Below are effective electron mass and volume per atom for 10 crystals of four elements. Every value is a calculated result. The calculations used r2SCAN and were run in VASP.

| crystal | structure | electron mass (mₑ) | volume per atom (Å³) |
|---|---|---|---|
| HfSi2GeO8 | C222 | 0.596 | 10.4 |
| Sc2AlIn3N6 | Pm | 0.412 | 11.6 |
| Mg2Sc3GaO8 | R-3m | 0.414 | 11.6 |
| YSc2AlO6 | R-3 | 1.820 | 11.8 |
| SrTi2PbO6 | P-6m2 | 0.917 | 13.5 |
| Ag2SiPbO4 | P-6m2 | 0.982 | 15.5 |
| Al3InAs2P2 | P1 | 0.350 | 22.8 |
| Na6ZnSe3S | P6_3mc | 0.246 | 23.5 |
| MgZnCdSe3 | P3m1 | 0.146 | 25.9 |
| AlGaIn2Sb4 | Cm | 0.031 | 32.1 |

The largest volume per atom in the table is that of AlGaIn2Sb4, 32.1 Å³. The smallest is that of HfSi2GeO8, 10.4 Å³. The data show an inverse tendency. A larger effective electron mass generally comes with a smaller volume per atom. Compare Ag2SiPbO4 with Sc2AlIn3N6. The effective electron mass is 0.982 mₑ for Ag2SiPbO4 and 0.412 mₑ for Sc2AlIn3N6, so it is larger for Ag2SiPbO4. The volume per atom is 15.5 Å³ for Ag2SiPbO4 and 11.6 Å³ for Sc2AlIn3N6, which is larger for Ag2SiPbO4.